Table of maximum atomic spin moment and formation energy for crystals of space group P6/mmm

We calculated the maximum atomic spin moment and formation energy of 14 crystals of space group P6/mmm with PBEsol. The calculations were run in VASP 6.6.1, and the results are collected in the table below. The mean atomic mass is not a result of the calculations. It follows directly from the chemical formula.

```
crystal   max. spin moment of an atom (μB)  formation energy (eV/atom)  mean atomic mass (u)
GdAg3Si2                              6.87                     −0.1552                    90
EuAg5                                 6.59                     −0.1693                   115
EuAg2Au3                              6.58                     −0.3447                   160
SmRu3Si2                              5.28                     −0.5750                    85
YMn2Al3                               2.54                     −0.2632                    47
MnIrGe2                               1.88                     −0.0848                    98
Pr2O3                                 1.85                     −3.2223                    66
PrNi2Si3                              1.82                     −0.7103                    57
SrLi9Co2                              1.31                      0.2968                    22
CoRuSn2                               0.79                     −0.0507                    99
NiPd                                  0.75                      0.3778                    83
CaNi5                                 0.46                     −0.0874                    56
CeIr3B2                               0.46                     −0.6669                   123
CaHfNi10                              0.30                     −0.1898                    67
```

In this table the maximum atomic spin moment and the formation energy show no clear relation to each other. Of the crystals listed, NiPd has the highest formation energy, at 0.3778 eV/atom, and Pr2O3 has the lowest formation energy, at −3.2223 eV/atom. Pr2O3 and PrNi2Si3 have nearly the same maximum atomic spin moment (1.85 μB and 1.82 μB), but clearly different formation energies: −3.2223 eV/atom and −0.7103 eV/atom.